Using PBEsol in GPAW, we calculated the maximum shift of a host atom and defect formation energy of 7 lithium interstitials in crystals that contain phosphorus, and the results are listed below.

| crystal | crystal structure | defect | max. shift of a host atom (Å) | defect formation energy (eV) |
|---|---|---|---|---|
| PtP2 | Pa-3 | Li interstitial, cell of 25 atoms | 0.31 | 1.793 |
| Al2AsP | R3m | Li interstitial, cell of 29 atoms | 0.06 | 0.200 |
| Al3As2P | P3m1 | Li interstitial, cell of 25 atoms | 0.07 | 0.280 |
| InB2AsP2 | I-4m2 | Li interstitial, cell of 31 atoms | 0.15 | 0.965 |
| AgP2 | P2_1/c | Li interstitial, cell of 25 atoms | 0.54 | 0.461 |
| AlBP2 | R3m | Li interstitial, cell of 29 atoms | 0.09 | 0.456 |
| ZnGeP2 | P-4m2 | Li interstitial, cell of 33 atoms | 0.08 | −0.118 |

On the whole, defect formation energy and maximum shift of a host atom go together here: where the defect formation energy is higher, the maximum shift of a host atom is usually larger too. Exceptions exist. For the Li interstitial in PtP2, the defect formation energy is 1.793 eV and the maximum shift of a host atom 0.31 Å, for the Li interstitial in AgP2 they are 0.461 eV and 0.54 Å, so the defect formation energy of the Li interstitial in PtP2 is higher while its maximum shift of a host atom is smaller.

The defect formation energy of the Li interstitial in AgP2 is 0.461 eV, almost the same as the 0.456 eV of the Li interstitial in AlBP2. Their maximum shift of a host atom values are clearly apart, though, at 0.54 Å and 0.09 Å. Of all entries, the Li interstitial in PtP2 has the highest defect formation energy at 1.793 eV, and the Li interstitial in ZnGeP2 has the lowest defect formation energy at −0.118 eV.